### Calculated values of effective hole mass, effective electron mass and formation energy: crystals that contain antimony

Listed here are 10 crystals that contain antimony together with their effective hole mass, effective electron mass and formation energy, as calculated in VASP 6.6.1 at the PBE level.

```
crystal             hole mass (mₑ)  electron mass (mₑ)  formation energy (eV/atom)
Li2VSbO6 (P4/m)                1.6               0.384                      -1.817
Cs3SbAsCl9 (P3m1)              1.2               0.734                      -1.413
K6BiSbS8 (Cm)                  1.6               0.878                      -0.825
Al12SbAsP10 (Amm2)             0.4               0.306                      -0.558
Rb2Mg2BiSb (P4mm)              0.5               0.090                      -0.525
Al5Ga3Sb2As6 (Cm)              0.1               0.055                      -0.349
Rb3Sb (Fm-3m)                  0.9               0.093                      -0.334
Ga5Sb2AsP2 (P1)                0.1               0.029                      -0.272
Al4Sb3As (Amm2)                0.2               0.090                      -0.219
ZnSiSb2 (I-42d)                0.1               0.025                       0.025
```

Where the effective electron mass is larger, the formation energy is usually lower, although the relation is not strict. K6BiSbS8 does not follow this pattern: its effective electron mass is larger than that of Li2VSbO6 (0.878 mₑ against 0.384 mₑ), yet its formation energy is higher (-0.825 eV/atom against -1.817 eV/atom). The highest formation energy here belongs to ZnSiSb2 (0.025 eV/atom), and the lowest to Li2VSbO6 (-1.817 eV/atom).